**Table of band gaps: crystals of space group P2/c**

Below are band gaps for 7 crystals of space group P2/c. The values come from RPBE calculations run in SIESTA 5.4.2. The crystal structures were relaxed beforehand with PBEsol. No calculation went into the mean atomic mass. It is taken from the formula.

\begin{tabular}{lrr}
\hline
crystal & mean atomic mass (u) & band gap (eV) \\
\hline
ZrHfO4 & 55.6 & 4.151 \\
YTaO4 & 55.6 & 4.037 \\
YNbO4 & 41.0 & 3.376 \\
Sc3AlN4 & 27.2 & 0.370 \\
Mg2ZnPb2 & 105.7 & 0.000 \\
Mg2ZnSn2 & 70.3 & 0.000 \\
Mg2ZnSi2 & 34.0 & 0.000 \\
\hline
\end{tabular}

Across these crystals, band gap does not follow mean atomic mass in any clear way.